# Calculated band gap, lattice parameter a and density of crystals of space group Pnma that contain fluorine

For 9 crystals of space group Pnma that contain fluorine I calculated the band gap, lattice parameter a and density with r2SCAN, using VASP 6.6.1, and the following table sets out the results.

| crystal | band gap (eV) | a (Å) | density (g/cm³) |
|---|---|---|---|
| Cs2PO3F | 5.29 | 8.34 | 4.132 |
| CsKPO3F | 5.48 | 7.95 | 3.509 |
| K2PO3F | 5.35 | 7.55 | 2.598 |
| PbF2 | 4.74 | 6.41 | 8.545 |
| CaF2 | 8.67 | 5.94 | 3.503 |
| ZnAgF3 | 1.99 | 5.62 | 6.147 |
| NaZnF3 | 4.61 | 5.59 | 4.183 |
| NaMgF3 | 8.13 | 5.47 | 3.153 |
| LiZnF3 | 4.86 | 5.23 | 4.227 |

If I compare two crystals from the table, the one with the larger band gap more often than not has the lower density. I would point to CaF2 and K2PO3F as a case that goes against this. Although CaF2 has the larger band gap (8.67 eV, compared with 5.35 eV), its density (3.503 g/cm³) is higher than that of K2PO3F (2.598 g/cm³). If we sort the table by density, K2PO3F comes at one end with 2.598 g/cm³ and PbF2 at the other with 8.545 g/cm³.

I should add that calculations of this kind cannot show whether every crystal here can be made. Some exist only on paper.